**Calculated values of formation energy and mean nearest-neighbour distance across crystals that contain niobium**

Using PBEsol as implemented in VASP, we computed the formation energy and mean nearest-neighbour distance of 12 crystals that contain niobium. The table below summarizes these values.

| crystal | formation energy (eV/atom) | mean nearest-neighbour distance (Å) |
|---|---|---|
| Ti3NbO8 (Immm) | −3.034 | 1.9634 |
| ZrNbO4 (Pmmm) | −3.018 | 2.0476 |
| LuNbO2 (R-3m) | −2.296 | 2.2375 |
| TiNbPb2O6 (Amm2) | −2.266 | 2.0877 |
| HfNb7N8 (Pmmm) | −1.313 | 2.1831 |
| RbNbBr3 (P6_3/mmc) | −1.217 | 2.8433 |
| TaNb2P3 (P-3m1) | −0.623 | 2.5071 |
| TaNb2WC2 (P3m1) | −0.484 | 2.1556 |
| NbW3Si8 (Cmmm) | −0.480 | 2.6165 |
| TaNb5C6 (P-6m2) | −0.219 | 2.2559 |
| NbMoAs2 (P-6m2) | −0.132 | 2.5942 |
| Nb3Au4 (I4/mmm) | −0.129 | 2.8218 |

The values of the formation energy span from −3.034 eV/atom, found for Ti3NbO8, to −0.129 eV/atom, found for Nb3Au4. The formation energy and the mean nearest-neighbour distance largely move together, so a higher formation energy mostly comes with a larger mean nearest-neighbour distance. The trend does not hold for TaNb5C6 and RbNbBr3. Although the formation energy of TaNb5C6, −0.219 eV/atom, is higher than that of RbNbBr3, −1.217 eV/atom, its mean nearest-neighbour distance is smaller, at 2.2559 Å against 2.8433 Å.